The table lists the band gap, electron affinity and ionisation energy of 17 films that contain aluminium, calculated with PBE in CP2K. The crystal structures had previously been relaxed with PBEsol.

| crystal | crystal structure | film | band gap (eV) | electron affinity (eV) | ionisation energy (eV) |
|---|---|---|---|---|---|
| Al4GaSb5(100) | Imm2 | 8.7 Å | 0.7 | 4.1 | 4.7 |
| AlGaCu2O4(11-20) | P-3m1 | 4.4 Å | 0.8 | 3.8 | 4.5 |
| Sc4AlInN6(010) | C2/m | 9.4 Å | 1.0 | 2.6 | 3.5 |
| Al3As2P(010) | Cc | 11.9 Å | 1.0 | 4.5 | 5.5 |
| Al2In3SbAs4(010) | Cm | 8.5 Å | 1.1 | 4.0 | 5.0 |
| GaAlP2(110) | I-42d | 7.7 Å | 1.3 | 4.3 | 5.6 |
| AlIn2SbAs2(11-20) | P3m1 | 4.3 Å | 1.5 | 3.6 | 5.2 |
| Al3InN4(11-20) | P3m1 | 6.4 Å | 1.6 | 3.9 | 5.5 |
| AlGa4As5(100) | Imm2 | 4.0 Å | 1.6 | 3.6 | 5.2 |
| AlAuAsBr(010) | Cc | 22.8 Å | 1.7 | 3.6 | 5.2 |
| Al4GaSbAs4(11-20) | R3m | 4.1 Å | 1.7 | 3.6 | 5.3 |
| Al4GaAs5(100) | Imm2 | 4.0 Å | 1.9 | 3.7 | 5.6 |
| AlGa2N3(010) | Imm2 | 14.2 Å | 2.1 | 3.7 | 5.8 |
| GaAl3N4(100) | Pmn2_1 | 6.3 Å | 2.6 | 3.3 | 5.9 |
| Al2B3N5(100) | C2 | 9.4 Å | 3.5 | 2.1 | 5.7 |
| TaAlO4(100) | C2/m | 17.4 Å | 3.8 | 3.8 | 7.7 |
| La2ScAlO6(11-20) | R-3 | 5.6 Å | 3.9 | 1.9 | 5.8 |

There is a general tendency for the band gap to increase with the ionisation energy. The tendency does not hold for GaAlP2(110) and AlAuAsBr(010). Although GaAlP2(110) has the higher ionisation energy of the two (5.6 eV, 5.2 eV), its band gap of 1.3 eV is smaller than the 1.7 eV of AlAuAsBr(010).